Using Quantum ESPRESSO with rVV10, we calculated the transverse speed of sound and Young's modulus of 9 crystals of two elements, and the results are collected in the table.

\begin{tabular}{lrrr}
\hline
crystal & structure & transverse speed of sound (km/s) & Young's modulus (GPa) \\
\hline
BN & wurtzite & 10.5 & 835.7 \\
BP & zinc blende & 7.4 & 360.1 \\
ScN & rock salt & 6.1 & 368.9 \\
MgO & rock salt & 5.9 & 284.3 \\
InN & rock salt & 3.4 & 228.9 \\
AlRh & CsCl type & 3.4 & 227.9 \\
MgS & zinc blende & 3.1 & 53.8 \\
CdS & zinc blende & 1.8 & 42.9 \\
LaIn & CsCl type & 1.7 & 54.4 \\
\hline
\end{tabular}

Young's modulus and transverse speed of sound tend to rise together here: where the Young's modulus is higher, the transverse speed of sound is usually higher too. Consider ScN and BP. Although the Young's modulus of ScN is higher (368.9 GPa against 360.1 GPa), its transverse speed of sound is lower: 6.1 km/s against 7.4 km/s. Of the entries, 3 contain nitrogen. Their mean transverse speed of sound is 6.7 km/s, against 3.9 km/s for the remainder.